Calculated band gaps for crystals that contain bromine

The table below lists the band gaps of 9 crystals that contain bromine, calculated with LDA in Elk 10.4.9. The structures used here had been relaxed beforehand with PBEsol. We did not compute the mean atomic mass. It was obtained from the chemical formula.

```
crystal        structure  mean atomic mass (u)  band gap (eV)
CuBr         zinc blende                    72          0.374
In2PBr            Pmn2_1                    85          0.767
CsBr           rock salt                   106          4.059
Rb2SnBr2Cl4       I4/mmm                    66          1.679
Ag2BrCl             P3m1                    83          0.791
LiBr           rock salt                    43          4.860
TlBr           rock salt                   142          1.754
NaBr           rock salt                    51          3.871
RbBr           rock salt                    83          3.963
```

Of the crystals in the table, LiBr had the largest band gap (4.860 eV) and CuBr the smallest band gap (0.374 eV). Across the table, the band gap gave no clear indication of the mean atomic mass.